**Table of mean nearest-neighbour distance and density for crystals of three elements**

This entry gives mean nearest-neighbour distance and density for 8 crystals of three elements. The values come from MACE-MPA-0 calculations in MACE. The mean atomic mass is given for reference. It follows directly from the formula.

```
crystal           mean atomic mass (u)  mean nearest-neighbour distance (Å)  density (g/cm³)
NiP4C3 (I-42m)                      27                                1.919             3.99
GaCo3N (Pm-3m)                      52                                2.030             8.21
AlBAs2 (P3m1)                       47                                2.208             4.14
Co3RuSi8 (Cmmm)                     42                                2.330             5.16
ScCuS2 (I-42d)                      43                                2.382             3.34
Fe3MoGe4 (R3)                       69                                2.385             8.48
CoWSi2 (P4/mmm)                     75                                2.462            10.25
AlInAs2 (Pmc2_1)                    73                                2.526             4.59
```

The mean nearest-neighbour distance of AlInAs2 is 2.526 Å, the largest here. The mean nearest-neighbour distance of NiP4C3 is 1.919 Å, the smallest here. There is a tendency here. Crystals with a larger mean nearest-neighbour distance usually have a higher mean atomic mass. Compare Co3RuSi8 with GaCo3N. Co3RuSi8 has the larger mean nearest-neighbour distance (2.330 Å against 2.030 Å), but its mean atomic mass is lower (42 u against 52 u).